### Table of maximum gap near the Fermi level and distance to the site's neighbours for point defects in crystals that contain tellurium

The table lists maximum gap near the Fermi level and distance to the site's neighbours for 13 point defects in crystals that contain tellurium, calculated with r2SCAN in the unnamed plane-wave code.

```
crystal        crystal structure                             defect  max. gap near the Fermi level (eV)  mean distance to neighbours (Å)
Al2TeC                       R3m         Si-doped, cell of 64 atoms                                0.36                            1.814
In4CuAg3Te8                  P-4         As-doped, cell of 32 atoms                                0.43                            2.538
Zn3Hg3Te2Se3S               P31m         Ga-doped, cell of 36 atoms                                0.30                            2.598
MgZn2Te3                      Cm                           16.7% Al                                1.80                            2.665
Cs2MnTe2                    C2/c         Fe-doped, cell of 30 atoms                                0.95                            2.710
ZnTe                 zinc blende                            3.7% Ga                                1.22                            2.749
Mg2Cd2Te3Se                   C2                           16.7% Sb                                1.47                            2.798
Ga4SnSb2Te                 I-42m         Cl-doped, cell of 32 atoms                                0.29                            2.808
Mg2Cd3Te3Se2                  Cm         Bi-doped, cell of 30 atoms                                1.00                            2.849
Pb3TeSeS                    P3m1         In-doped, cell of 24 atoms                                0.29                            2.986
GeSb2Te4                       –  Sn-doped, sheet, cell of 28 atoms                                0.72                            3.104
SnTe                   rock salt                             3.7% S                                0.44                            3.132
GeTe                         R3m         Au-doped, cell of 32 atoms                                0.57                            3.191
```

Across these crystals, the maximum gap near the Fermi level says little about the distance to the site's neighbours. The largest distance to the site's neighbours belongs to Au-doped GeTe (3.191 Å), the smallest to Si-doped Al2TeC (1.814 Å).